### Results for point defects in crystals that contain gold: change in volume per atom and distance to the site's neighbours

Using VASP with PBEsol, I obtained the change in volume per atom and distance to the site's neighbours of 17 point defects in crystals that contain gold, listed in the table below.

| crystal | crystal structure | defect | change in volume (%) | mean distance to neighbours (Å) |
|---|---|---|---|---|
| AuPd | R-3m | 25% Pt, +1% biaxial strain in the (0001) plane | −1.066 | 2.811 |
| Na4MgAu | I422 | Cd-doped, cell of 24 atoms | −0.633 | 2.768 |
| Au2Pb | cubic Laves | Sb-doped, cell of 24 atoms | −0.441 | 3.310 |
| AgAu2Pd | P2/m | 12.5% Mg | −0.228 | 2.827 |
| LaAuSn | P6_3mc | 25% Li, +1.2% biaxial strain in the (0001) plane | 0.171 | 3.066 |
| MnAuSn | half-Heusler | 25% Zn | 0.211 | 2.715 |
| SrAuSi3 | I4mm | Ag-doped, cell of 25 atoms | 0.241 | 2.529 |
| CuAu3Sn4 | P2/m | 8.33% Ga | 0.248 | 2.793 |
| AgAu | WC type | 5.56% Cd | 0.476 | 2.884 |
| Al2CuAu | P2_1/m | Cd-doped, cell of 32 atoms | 0.626 | 2.832 |
| YAgAu4 | F-43m | In-doped, cell of 24 atoms | 0.980 | 2.721 |
| Ni4CuAuSn2 | R-3m | 25% Fe | 1.042 | 2.759 |
| GaInAu | half-Heusler | Pb-doped, cell of 24 atoms | 1.141 | 2.823 |
| Au2P3 | C2/m | 8.33% As | 1.348 | 2.383 |
| MgTiAu2Ge2 | R3m | Sb-doped, cell of 24 atoms | 2.001 | 2.962 |
| Ag2AuSn | P3m1 | 25% Cd | 3.495 | 3.113 |
| Na4Au2SeC | Amm2 | Te-doped, cell of 32 atoms | 6.144 | 3.001 |

The change in volume per atom ranges from −1.066 % for AuPd with 25% Pt to 6.144 % for Te-doped Na4Au2SeC. Within this set, the distance to the site's neighbours and the change in volume per atom vary without any evident connection.